## Exercise: densities for a set of crystals that contain antimony

The values in the table were not taken from experiment but calculated with PBE in VASP: they gave the densities of 14 crystals that contain antimony. The column for mean atomic mass did not come from the calculations. It was worked out from the formula.

```
crystal	density (g/cm³)	mean atomic mass (u)
SbP3 (P31m)	2.06	53.7
SbS3 (I4/mmm)	4.39	54.5
CdSb2O4 (C2/m)	5.79	60.0
ScSb2P3 (P6/mmm)	4.87	63.6
Al2Ga3Sb3 (P-6m2)	5.41	78.6
Al3GaSb4 (P3m1)	4.40	79.7
Ge2Sb2O (P3m1)	6.11	81.0
SbSe4 (Cmmm)	4.69	87.5
Ge2Sb3 (P-3m1)	6.37	102.1
ZnAg3Sb (Pm-3m)	7.42	102.2
ErSc2Sb3 (R-3m)	6.16	103.7
Au3SbS3 (Pm-3m)	8.76	115.5
BiSb4O (P6/mmm)	8.00	118.7
Sb2I3 (P-3m1)	4.96	124.8
```

The highest density in the table belonged to Au3SbS3, at 8.76 g/cm³, while SbP3 had the lowest density, at 2.06 g/cm³. As a rule, though not without exceptions, the crystals with the higher mean atomic mass were also those with the higher density. This did not hold for Sb2I3 and Ge2Sb3. Although the mean atomic mass was higher for Sb2I3 (124.8 u) than for Ge2Sb3 (102.1 u), the density of Sb2I3 (4.96 g/cm³) was lower than that of Ge2Sb3 (6.37 g/cm³). Although the atoms of Sb2I3 were heavier on average, Sb2I3 had the lower density. This followed from the volume per atom, 41.8 Å³ for Sb2I3 and 26.6 Å³ for Ge2Sb3. Density is mean atomic mass over volume per atom, and the difference in volume outweighed the difference in mass. Likewise, SbSe4 did not follow the pattern. Its mean atomic mass was 87.5 u, higher than the 60.0 u of CdSb2O4, while its density was 4.69 g/cm³ and thus lower than the 5.79 g/cm³ found for CdSb2O4. We found SbSe4 to be less dense than CdSb2O4 even though its atoms were heavier. Its volume per atom was 31.0 Å³, compared with 17.2 Å³ for CdSb2O4. Because density is the mean atomic mass divided by this volume, the larger volume of SbSe4 accounted for the result.